# Calculated lattice parameter a and Young's modulus for crystals of the Cu3Au type that contain silver

Listed here are 16 crystals of the Cu3Au type that contain silver together with their lattice parameter a and Young's modulus. The values come from PET-OMat-S calculations run in UPET.

```json
[
  {"crystal": "Cu3Ag", "a (Å)": 3.76, "Young's modulus (GPa)": 104},
  {"crystal": "Fe3Ag", "a (Å)": 3.77, "Young's modulus (GPa)": 82},
  {"crystal": "AgRh3", "a (Å)": 3.90, "Young's modulus (GPa)": 204},
  {"crystal": "AgMo3", "a (Å)": 3.99, "Young's modulus (GPa)": 219},
  {"crystal": "NiAg3", "a (Å)": 4.00, "Young's modulus (GPa)": 86},
  {"crystal": "CuAg3", "a (Å)": 4.03, "Young's modulus (GPa)": 69},
  {"crystal": "CoAg3", "a (Å)": 4.03, "Young's modulus (GPa)": 70},
  {"crystal": "FeAg3", "a (Å)": 4.06, "Young's modulus (GPa)": 44},
  {"crystal": "Ag3Pt", "a (Å)": 4.08, "Young's modulus (GPa)": 98},
  {"crystal": "Ti3Ag", "a (Å)": 4.09, "Young's modulus (GPa)": 70},
  {"crystal": "AgAu3", "a (Å)": 4.15, "Young's modulus (GPa)": 50},
  {"crystal": "MgAg3", "a (Å)": 4.16, "Young's modulus (GPa)": 70},
  {"crystal": "InAg3", "a (Å)": 4.24, "Young's modulus (GPa)": 35},
  {"crystal": "HfAg3", "a (Å)": 4.24, "Young's modulus (GPa)": 48},
  {"crystal": "Ag3Sb", "a (Å)": 4.29, "Young's modulus (GPa)": 64},
  {"crystal": "CaAg3", "a (Å)": 4.41, "Young's modulus (GPa)": 24}
]
```

Of all entries, CaAg3 shows the lowest Young's modulus, 24 GPa, while AgMo3 shows the highest, 219 GPa. On the whole, the lattice parameter a and the Young's modulus move in opposite directions: a larger lattice parameter a mostly goes with a lower Young's modulus. The trend does not hold for MgAg3 and FeAg3. Although MgAg3 has a larger lattice parameter a (4.16 Å versus 4.06 Å), its Young's modulus is higher, at 70 GPa compared with 44 GPa. The same kind of exception appears for Ag3Pt and CuAg3. Of the two, Ag3Pt has the larger lattice parameter a, 4.08 Å against 4.03 Å, but its Young's modulus is higher: 98 GPa against 69 GPa for CuAg3. The crystals AgMo3 and NiAg3 have nearly the same lattice parameter a (3.99 Å and 4.00 Å), but clearly different values of the Young's modulus: 219 GPa and 86 GPa.